Listed here are 11 crystals of space group Pnnm that contain antimony with their volumes per atom. These are calculated values, obtained with PBE in the unnamed code, not measurements. The mean atomic mass needs no calculation of this kind, since it is fixed by the formula of each crystal.

| crystal | mean atomic mass (u) | volume per atom (Å³) |
|---|---|---|
| Re2Sb | 164.7 | 16.91 |
| W2Sb | 163.1 | 17.83 |
| PtSb2 | 146.2 | 24.41 |
| InSb2 | 119.4 | 32.21 |
| In2Sb | 117.1 | 33.53 |
| Ag2Sb | 112.5 | 20.97 |
| Sb2As | 106.1 | 28.31 |
| SiSb2 | 90.5 | 26.04 |
| Ge2Sb | 89.0 | 26.42 |
| SbS2 | 62.0 | 25.20 |
| SbO4 | 37.2 | 15.98 |

Knowing the volume per atom of a crystal here tells one little about its mean atomic mass. The largest volume per atom in the table belongs to In2Sb (33.53 Å³). The smallest volume per atom belongs to SbO4 (15.98 Å³).